The table below lists the elastic constant C44 and maximum zone-centre phonon frequency without LO shift of 9 crystals of space group P-3m1. All values were calculated with PET-MAD-S 1.6 in UPET.

```
crystal   C44 (GPa)  max. phonon at Γ, no LO shift (cm⁻¹)
KInBr2        11.37                                   135
Ti2NbN3      183.77                                   565
Hf6CN5       179.62                                   595
LiCu3Si2      42.02                                   402
NbMo2N3      124.84                                   487
BaPb2As2      20.68                                   148
Na3ICl2       17.16                                   214
ZnPb2Se3      23.30                                   168
TaMoN2       249.43                                   527
```

Of the crystals listed, TaMoN2 has the highest elastic constant C44, at 249.43 GPa, and KInBr2 has the lowest elastic constant C44, at 11.37 GPa. Broadly, the elastic constant C44 follows the maximum zone-centre phonon frequency without LO shift: a higher maximum zone-centre phonon frequency without LO shift mostly goes with a higher elastic constant C44. Hf6CN5 and TaMoN2 show an exception. The maximum zone-centre phonon frequency without LO shift is higher for Hf6CN5 (595 cm⁻¹, against 527 cm⁻¹ for TaMoN2), yet the elastic constant C44 of Hf6CN5 is lower: 179.62 GPa against 249.43 GPa.